Calculated net spin moments per atom for crystals of four elements

We run r2SCAN calculations in VASP on 20 crystals of four elements and collect their net spin moments per atom in the table below. The structures we start from come out of an earlier relaxation with PBE+U, not with the method used here. We work out the mean atomic mass from the formula, so it isn't a result of the calculations.

\begin{tabular}{lrrr}
\hline
crystal & structure & net moment per atom (μB) & mean atomic mass (u) \\
\hline
NaVPO4 & C2/c & 0.000 & 24.1 \\
MnFe3Cu4O8 & R-3m & 0.062 & 37.8 \\
Mn3AlB6O15 & R3 & 0.480 & 19.9 \\
Sr4MnRhO8 & P4/mmm & 0.312 & 45.5 \\
Ni2SbAsO6 & Cmcm & 0.000 & 41.0 \\
K2Co2Ag4O5 & P2\_1/c & 0.000 & 54.4 \\
YTlNi6O8 & Pm-3 & 0.406 & 48.3 \\
MnCuAsO4 & Pnma & 0.000 & 36.8 \\
La4Mn2NiO10 & I4/mmm & 0.588 & 52.0 \\
Rb2LiVO4 & Cmc2\_1 & 0.000 & 36.6 \\
KAl8Fe3O17 & Cm & 0.172 & 23.9 \\
Li2ZrMn3O8 & Cc & 0.000 & 28.4 \\
KNaMn2F7 & Imma & 0.818 & 27.7 \\
Sr3Mn2MoO9 & P6\_3/mmc & 0.531 & 40.8 \\
Rb2MgCoF6 & P4/mmm & 0.000 & 36.8 \\
K6FeSi2O8 & P-1 & 0.235 & 27.9 \\
KNaVO3 & C2/c & 0.166 & 26.8 \\
BaSr2Cr2O7 & I4/mmm & 0.333 & 44.0 \\
Li2CrOF4 & Cmcm & 0.250 & 19.7 \\
Al3FeCo2O8 & R-3m & 0.000 & 27.3 \\
\hline
\end{tabular}

Averaging the net spin moment per atom over the 3 crystals that contain cobalt gives 0.000 μB. Over the remaining crystals it gives 0.256 μB. In this table, net spin moment per atom and mean atomic mass don't track each other in any clear way.